# Table of Debye temperature, density, Poisson's ratio and estimated Vickers hardness for crystals that contain indium

We calculated the Debye temperature, density, Poisson's ratio and estimated Vickers hardness of 10 crystals that contain indium. The method was GFN1-xTB. The program was tblite. The results are collected in the table below.

| crystal | structure | elastic Debye temperature (K) | density (g/cm³) | Poisson's ratio | estimated Vickers hardness (GPa) |
|---|---|---|---|---|---|
| In2AsP | C2 | 213.7 | 5.109 | 0.3577 | 2.8 |
| In4AsP3 | Pm | 240.2 | 4.831 | 0.3430 | 3.4 |
| GaIn2AsP2 | P3m1 | 247.3 | 4.814 | 0.3432 | 3.4 |
| Al2In2AsP3 | Cmm2 | 281.9 | 3.953 | 0.3463 | 3.5 |
| Al3In4P7 | R3m | 318.1 | 3.712 | 0.3190 | 4.3 |
| Al3GaIn6P10 | C2 | 313.4 | 3.912 | 0.3187 | 4.4 |
| AlGa2In3P6 | Pm | 319.3 | 4.035 | 0.3132 | 4.6 |
| Al2InP3 | I-4m2 | 369.3 | 3.137 | 0.3061 | 4.7 |
| Ga6In2SbAsP6 | P1 | 307.5 | 4.485 | 0.3016 | 4.8 |
| Al2GaInP4 | Pm | 372.7 | 3.309 | 0.2960 | 5.0 |

- Which crystal has the highest density? The answer is In2AsP, with 5.109 g/cm³. The lowest density is found for Al2InP3, with 3.137 g/cm³.
- Now compare the density with the Debye temperature. Crystals with a higher density mostly have a lower Debye temperature. This is a tendency, not a strict rule.
- The trend has exceptions, and AlGa2In3P6 and Al3GaIn6P10 are one example. AlGa2In3P6 has a higher density than Al3GaIn6P10 (4.035 g/cm³ versus 3.912 g/cm³). Still, the Debye temperature of AlGa2In3P6 is higher (319.3 K versus 313.4 K).
- Take the 6 crystals that contain aluminium. Their density averages 3.676 g/cm³. The other crystals average 4.810 g/cm³.